The table lists the minimum direct gaps of 6 crystals of space group Cm, as calculated with HLE17 in VASP. All calculations were performed on structures previously relaxed with r2SCAN. The mean atomic mass in the table is not a result of the calculations but follows from the formula. Whether every one of these crystals can be made cannot be determined from such calculations. Some are known only on paper.

| crystal | minimum direct gap (eV) | mean atomic mass (u) |
|---|---|---|
| B2AsP | 2.1 | 31.88 |
| Ga2AsP | 1.3 | 61.34 |
| B2SbAs | 1.1 | 54.58 |
| AlIn2As2P | 0.9 | 72.91 |
| ZnGaAgSe3 | 0.9 | 79.98 |
| AlIn2SbAs2 | 0.1 | 88.04 |

Where the minimum direct gap is larger, the mean atomic mass is mostly lower. Against the trend, a larger minimum direct gap is found for Ga2AsP than for B2SbAs (1.3 eV and 1.1 eV), whereas the mean atomic mass of Ga2AsP is higher: 61.34 u, compared with 54.58 u. A mean minimum direct gap of 1.4 eV is found for the 3 crystals that contain phosphorus, compared with 0.7 eV for the rest.